# Crystals that contain lithium: band gap, density and formation energy

Below you'll find 8 crystals that contain lithium with their band gap, density and formation energy. These are calculated values. The method was PBE, run in CP2K. The mean atomic mass is simply taken from the composition.

| crystal | structure | band gap (eV) | density (g/cm³) | mean atomic mass (u) | formation energy (eV/atom) |
|---|---|---|---|---|---|
| LiSbS2 | P-3m1 | 1.0 | 3.776 | 48 | -0.627 |
| LiTaGeO5 | C2/c | 3.8 | 5.515 | 43 | -2.326 |
| Li6HgCl8 | Fm-3m | 2.5 | 2.994 | 35 | -1.613 |
| Li2ScInO4 | I-4m2 | 2.7 | 4.469 | 30 | -2.328 |
| CaLiP | P-62m | 1.5 | 2.199 | 26 | -1.063 |
| NaLiAlCoO4 | Cm | 1.2 | 4.102 | 22 | -1.986 |
| LiSrH3 | cubic perovskite | 1.8 | 2.896 | 20 | -0.526 |
| NaLi3O2 | Pn-3m | 3.6 | 2.013 | 13 | -1.531 |

Crystals with a higher formation energy mostly have a lower density. It is a tendency, not a strict rule. Compare LiSbS2 with NaLi3O2. LiSbS2 has the higher formation energy of the two, -0.627 eV/atom against -1.531 eV/atom. Its density is still higher, 3.776 g/cm³ against 2.013 g/cm³. LiTaGeO5 has the highest density in the table, at 5.515 g/cm³. NaLi3O2 has the lowest, at 2.013 g/cm³.

With PBE, calculated band gaps usually come out smaller than measured ones. Volumes from PBE tend to be a little larger than measured ones. The densities are therefore a little too low.